## Calculated Young's modulus and lattice parameter a of crystals of space group P-43m that contain tellurium

In the table, calculated values of the Young's modulus and lattice parameter a are given for 15 crystals of space group P-43m that contain tellurium. The calculations were performed with VASP at the PBEsol level.

\begin{tabular}{lrr}
\hline
crystal & Young's modulus (GPa) & a (Å) \\
\hline
Be4Te3O & 115.7 & 5.176 \\
Li3NbTe4 & 7.6 & 6.512 \\
Be4Te3Se & 105.8 & 5.496 \\
Zn4Te3S & 67.1 & 5.894 \\
Zn3BeTe4 & 70.0 & 5.956 \\
Hg4Te3S & 31.6 & 6.363 \\
Zn4Te3O & 49.5 & 5.692 \\
Cd4Te3S & 39.6 & 6.327 \\
Hg4TeS3 & 38.1 & 6.049 \\
Be3HgTe4 & 72.5 & 5.846 \\
Be4TeS3 & 139.2 & 5.042 \\
RbK3Na4Te4 & 14.7 & 7.773 \\
Be4Te3S & 110.5 & 5.423 \\
MgCd3Te4 & 35.6 & 6.479 \\
ZnHg3Te4 & 41.6 & 6.404 \\
\hline
\end{tabular}

Of all entries, RbK3Na4Te4 has the largest lattice parameter a and Be4TeS3 the smallest, with 7.773 Å and 5.042 Å respectively. A tendency is observed for the Young's modulus to be lower where the lattice parameter a is larger.

Not every pair fits. For Zn3BeTe4 the lattice parameter a is 5.956 Å and the Young's modulus is 70.0 GPa. For Zn4Te3O they are 5.692 Å and 49.5 GPa. The Young's modulus of Zn3BeTe4 is higher, although its lattice parameter a is larger. For ZnHg3Te4 relative to Hg4TeS3, too, the tendency is not observed. With 6.404 Å against 6.049 Å, the lattice parameter a of ZnHg3Te4 is larger, whereas its Young's modulus of 41.6 GPa is higher than the value of 38.1 GPa found for Hg4TeS3. Averaged over the 6 crystals that contain beryllium, the lattice parameter a is 5.490 Å. For the remaining crystals, the average is 6.388 Å. A continuous increase of the lattice parameter a is found in the series Be4Te3O 5.176 Å, Be4Te3S 5.423 Å, Be4Te3Se 5.496 Å, where one element is successively replaced by the one below it in the same group.